Using SCAN in VASP 6.6.1, I worked out the Fermi velocity and density of states near the Fermi level for 13 crystals of three elements, and these calculated values make up the table below. The geometries come from an earlier relaxation with PBEsol. The mean atomic mass in the table is not a calculated result, as it follows directly from the chemical formula.

```
crystal  structure  mean Fermi velocity (×10⁵ m/s)  mean atomic mass (u)  DOS within 0.2 eV of the Fermi level (states/eV per atom)
Hg2TeS      P4/mmm                            7.33                 140.2                                                        0.4
AlNiCu        I4mm                            6.81                  49.7                                                        0.4
SiPbAs2        R3m                            6.80                  96.3                                                        0.4
MgSiAs2       R-3m                            6.75                  50.6                                                        0.4
WMoN2        P-6m2                            6.64                  77.0                                                        0.5
Lu2BiP        R-3m                            6.05                 147.5                                                        0.3
LiTiPt2    Heusler                            5.71                 111.2                                                        0.6
AlCoCu2       P4mm                            4.85                  53.3                                                        0.5
TaGe2Sb        R3m                            4.16                 112.0                                                        0.5
RuWN2         P3m1                            3.85                  78.2                                                        0.6
FeCoNi        I4mm                            3.44                  57.8                                                        0.8
Fe2NiIr       P2/m                            3.20                  90.7                                                        0.9
MnFe2Ni       P2/m                            2.50                  56.3                                                        1.0
```

Broadly speaking, the density of states near the Fermi level falls as the Fermi velocity rises, though there are some exceptions. One exception concerns Hg2TeS and Lu2BiP. The Fermi velocity is higher for Hg2TeS (7.33 ×10⁵ m/s) than for Lu2BiP (6.05 ×10⁵ m/s), while the density of states near the Fermi level of Hg2TeS, at 0.4 states/eV per atom, is higher than that of Lu2BiP, at 0.3 states/eV per atom.